The band gaps given here for 10 crystals of two elements were obtained by calculation, using r2SCAN as implemented in GPAW. The geometries were not relaxed with the method used for the values here, but with r2SCAN+rVV10. The mean atomic mass in the table is not a result of the calculations. It follows directly from the chemical formula.

```
crystal	structure	mean atomic mass (u)	band gap (eV)
SnS	Pnma	75	1.002
PbSe	P6_3mc	143	0.223
MoF6	Im-3m	30	4.586
FeCl2	CdI2 type	42	0.000
CdI2	CdI2 type	122	2.769
HS	P4_12_12	17	3.816
PbS	P6_3mc	120	0.612
MgSi2	rutile	27	0.000
GeS	rock salt	52	0.000
SnO	wurtzite	67	1.164
```

With a mean atomic mass of 122 u for CdI2 and 120 u for PbS, the two are close in this respect. Their band gap, however, differs clearly, at 2.769 eV against 0.612 eV. Knowing the mean atomic mass of a crystal in this set does not tell you much about its band gap.